# Young's modulus, transverse speed of sound and effective electron mass for crystals that contain oxygen

The table lists the Young's modulus, transverse speed of sound and effective electron mass of 10 crystals that contain oxygen, calculated with PBEsol in GPAW.

| crystal | Young's modulus (GPa) | transverse speed of sound (km/s) | electron mass (mₑ) |
|---|---|---|---|
| BaSrTe2O6 (Pm) | 48.83 | 1.8 | 1.757 |
| AlInO3 (Cc) | 103.12 | 3.1 | 0.382 |
| La2LuScO6 (P-6m2) | 159.67 | 3.1 | 1.009 |
| LuBO3 (R-3c) | 174.17 | 3.1 | 0.467 |
| LuScP2O8 (I-4m2) | 197.87 | 3.9 | 2.865 |
| Y2ScAlO6 (R-3) | 201.48 | 3.9 | 0.848 |
| MgZnGe2O6 (R3) | 215.87 | 3.9 | 0.277 |
| Mg4CdO5 (Immm) | 239.02 | 4.5 | 0.316 |
| CdGeO3 (R-3c) | 251.17 | 3.6 | 0.178 |
| KNaTaNbO6 (Pmmm) | 289.11 | 4.5 | 0.389 |

Across the table the Young's modulus ranges from 48.83 GPa for BaSrTe2O6 to 289.11 GPa for KNaTaNbO6. Sorting by transverse speed of sound roughly sorts by Young's modulus too: a higher transverse speed of sound mostly goes with a higher Young's modulus. An exception appears with LuScP2O8, whose transverse speed of sound of 3.9 km/s exceeds that of CdGeO3 (3.6 km/s). Its Young's modulus, 197.87 GPa, is nevertheless lower than that of CdGeO3, 251.17 GPa.